## Table of volume per atom, density, transverse speed of sound and elastic constant C44 for crystals of space group P-4m2

The table below lists the volume per atom, density, transverse speed of sound and elastic constant C44 of 14 crystals of space group P-4m2, all calculated with PBEsol in the unnamed code.

```
crystal    volume per atom (Å³)  density (g/cm³)  transverse speed of sound (km/s)  C44 (GPa)
InCuSe2                    24.1              5.8                              1.97      31.29
MgZnCd2O4                  13.8              5.7                              2.17      40.77
TaIr2Mo5                   15.3             14.1                              2.92      87.21
TiIr2Mo5                   15.1             12.6                              3.08      87.62
SiGe3                      22.0              4.6                              3.39      64.77
MgCdO2                     13.9              5.1                              2.38      45.32
TiPt2Mo5                   15.3             12.5                              2.80      71.92
ZrTiCo2P2                  14.0              6.3                              3.97      94.87
Lu2O3                      14.4              9.2                              2.30      25.87
TaW7                       16.1             18.9                              2.64      91.08
TaAl2W5                    15.5             15.5                              3.04     118.92
Gd2O3                      15.9              7.6                              2.46      28.14
Zn2SeS                     20.7              4.8                              2.55      43.16
ZnCuO2                     11.5              5.8                              2.22      47.72
```

Of all the crystals here, ZrTiCo2P2 has the highest transverse speed of sound (3.97 km/s), while InCuSe2 has the lowest (1.97 km/s). If you plot the elastic constant C44 against the transverse speed of sound, most points follow a rising trend, so a higher transverse speed of sound usually means a higher elastic constant C44. Not every pair follows the trend. Compare SiGe3 and TaW7: the transverse speed of sound is 3.39 km/s for SiGe3 and 2.64 km/s for TaW7, while the elastic constant C44 is 64.77 GPa and 91.08 GPa, so here the elastic constant C44 is lower for the crystal whose transverse speed of sound is higher. Grouping the crystals gives the following means for the transverse speed of sound: 3.28 km/s for the 3 that contain titanium, and 2.55 km/s for the remainder.